Calculations with Quantum ESPRESSO at the PBEsol level yielded the effective electron mass and formation energy reported below for 6 crystals that contain gallium. Unlike the other columns, the mean atomic mass was obtained from the formula rather than from the calculations.

```
crystal      structure  electron mass (mₑ)  mean atomic mass (u)  formation energy (eV/atom)
AlGaInAs3         Imm2                0.04                    73                      -0.301
Al3Ga2As4P       I-4m2                0.13                    55                      -0.406
Y2Sc2GaInN6         C2                0.41                    45                      -1.261
Zn4Ga2O7      P6_3/mmc                0.18                    39                      -1.625
Y2GaInO6            R3                0.34                    46                      -2.643
Sc2GaInO6          R-3                0.48                    37                      -2.659
```

In general, a higher mean atomic mass goes along with a higher formation energy in this set. Not all pairs follow the trend. For Y2GaInO6, the mean atomic mass is higher than for Y2Sc2GaInN6 (46 u against 45 u), while the formation energy of Y2GaInO6 (-2.643 eV/atom) is lower than that of Y2Sc2GaInN6 (-1.261 eV/atom). Averaged over the 3 crystals that contain oxygen, the formation energy is -2.309 eV/atom, compared with -0.656 eV/atom for the others.